We calculate defect formation energy, outward shift of the neighbours and maximum shift of a host atom for 16 sulfur vacancies in crystals that contain sulfur with PET-OMat-S, using UPET, and list them below.

```
crystal     crystal structure                                                      defect  defect formation energy (eV)  mean outward shift of neighbours (Å)  max. shift of a host atom (Å)
Mg2Zn3CdS6               P3m1                   S vacancy (site 2 of 6), cell of 35 atoms                         3.793                                 -0.30                          0.562
Zn3CS                     R32                                 S vacancy, cell of 29 atoms                         2.899                                 -0.23                          0.302
Mg4ZnS5                  C2/m         S vacancy (next to 5 Mg and 1 Zn), cell of 29 atoms                         3.117                                 -0.10                          1.380
Sn2SeS                   R-3m                                 S vacancy, cell of 31 atoms                         1.718                                 -0.10                          0.302
Cr4AlCuS8               F-43m         S vacancy (next to 1 Al and 3 Cr), cell of 27 atoms                         3.418                                 -0.10                          0.378
MgGeSeS                   R3m                                 S vacancy, cell of 27 atoms                         2.749                                 -0.09                          0.478
ScInCS                   P3m1                                 S vacancy, cell of 35 atoms                         3.665                                 -0.08                          0.154
Zn2CdHgS4                P3m1                  S vacancy (next to 4 Zn), cell of 31 atoms                         3.413                                 -0.05                          0.664
Ga2S3                      Cc                   S vacancy (site 2 of 3), cell of 29 atoms                         1.595                                 -0.05                          0.632
WMo2S6                      –                          S vacancy, sheet, cell of 35 atoms                         2.896                                  0.02                          0.083
Cd6Te2SeS3               P3m1                   S vacancy (site 1 of 3), cell of 35 atoms                         2.464                                  0.05                          0.850
Sn2SeS3                  Ima2                   S vacancy (site 2 of 2), cell of 23 atoms                         1.336                                  0.11                          0.450
Hf2Sn2TeS7                 Cm                   S vacancy (site 3 of 5), cell of 23 atoms                         1.379                                  0.11                          0.505
ScAlCS                   Pmm2                                 S vacancy, cell of 31 atoms                         3.682                                  0.12                          0.258
Hf3SnSe2S6                  –  S vacancy (next to 2 Hf and 1 Sn), sheet, cell of 35 atoms                         1.402                                  0.20                          0.515
ZrHf2S6                     –  S vacancy (next to 2 Hf and 1 Zr), sheet, cell of 26 atoms                         3.106                                  0.30                          0.306
```

In this set, defect formation energies do not follow maximum shifts of a host atom in any clear way. The maximum shift of a host atom hardly separates the S vacancy in Sn2SeS (0.302 Å) from the S vacancy in ZrHf2S6 (0.306 Å), yet the defect formation energy does: 1.718 eV for the first, 3.106 eV for the second.

The defects are neutral. Their energies refer to atoms exchanged with the pure elements.